Calculated mean nearest-neighbour distance, surface energy and electron affinity of films that contain nitrogen

This memo covers 6 films that contain nitrogen. Their mean nearest-neighbour distance, surface energy and electron affinity were calculated with CP2K using PBE, and the results are tabulated below.

```
crystal       crystal structure   film  mean nearest-neighbour distance (Å)  surface energy (J/m²)  electron affinity (eV)
Sc2GaN3(010)               Immm  8.9 Å                                 2.17                   0.92                   3.115
Si2GeN4(010)             P2_1/m  5.9 Å                                 1.70                   2.27                   4.772
NbNO(100)                I4_1md  5.9 Å                                 1.94                   0.73                   5.082
Si3N4(0001)              P6_3/m  4.4 Å                                 1.67                   2.84                   4.672
BaSiN2(001)                Cmce  7.6 Å                                 1.96                   1.26                   1.219
BN(11-20)              wurtzite  6.4 Å                                 1.50                   2.23                   2.937
```

Of the crystals listed, Si3N4(0001) has the highest surface energy (2.84 J/m²) and NbNO(100) the lowest (0.73 J/m²). On the whole, crystals with a higher surface energy have a smaller mean nearest-neighbour distance. Compare Sc2GaN3(010) with NbNO(100): surface energy 0.92 J/m² against 0.73 J/m², mean nearest-neighbour distance 2.17 Å against 1.94 Å. Here the higher surface energy comes with a larger mean nearest-neighbour distance, contrary to the tendency. The 3 crystals that contain silicon have a mean surface energy of 2.12 J/m², against 1.29 J/m² for the remainder.